Calculations with PBEsol, run in the unnamed plane-wave code, provide the distance to the site's neighbours, maximum gap near the Fermi level and change in volume per atom of the 9 point defects in crystals that contain thorium listed below.

<table>
<tr><th>crystal</th><th>crystal structure</th><th>defect</th><th>mean distance to neighbours (Å)</th><th>max. gap near the Fermi level (eV)</th><th>change in volume (%)</th></tr>
<tr><td>ThHfSi2O8</td><td>I-4m2</td><td>F-doped, cell of 36 atoms</td><td>1.62</td><td>4.3</td><td>0.85</td></tr>
<tr><td>ThTi2O6</td><td>C2/c</td><td>12.5% In</td><td>2.13</td><td>3.2</td><td>1.69</td></tr>
<tr><td>ThS2</td><td>Pnma</td><td>I-doped, cell of 24 atoms</td><td>3.25</td><td>0.8</td><td>2.75</td></tr>
<tr><td>ThPdSn</td><td>half-Heusler</td><td>12.5% As</td><td>2.92</td><td>0.3</td><td>-1.13</td></tr>
<tr><td>ThSeO</td><td>P4/nmm</td><td>S-doped, cell of 24 atoms</td><td>3.20</td><td>0.6</td><td>-0.81</td></tr>
<tr><td>Th2SiGeO8</td><td>I-4m2</td><td>Al-doped, cell of 48 atoms</td><td>1.77</td><td>4.4</td><td>-0.29</td></tr>
<tr><td>ThPtSn</td><td>half-Heusler</td><td>Hf-doped, cell of 24 atoms</td><td>2.75</td><td>0.6</td><td>-2.16</td></tr>
<tr><td>ThO2</td><td>fluorite</td><td>F-doped, cell of 24 atoms</td><td>2.48</td><td>4.2</td><td>0.68</td></tr>
<tr><td>ThHf2O6</td><td>P-31m</td><td>16.7% N</td><td>2.24</td><td>3.1</td><td>1.82</td></tr>
</table>

The distance to the site's neighbours is largest for I-doped ThS2, with 3.25 Å, and smallest for F-doped ThHfSi2O8, with 1.62 Å. A larger distance to the site's neighbours is usually accompanied by a smaller maximum gap near the Fermi level in this table.

Not every pair follows the trend. I-doped ThS2, whose distance to the site's neighbours is larger than that of ThPdSn with 12.5% As (3.25 Å versus 2.92 Å), has a maximum gap near the Fermi level of 0.8 eV, which is larger than the 0.3 eV found for ThPdSn with 12.5% As. Splitting the table into the 6 crystals that contain oxygen and the remainder gives mean distances to the site's neighbours of 2.24 Å and 2.97 Å, respectively.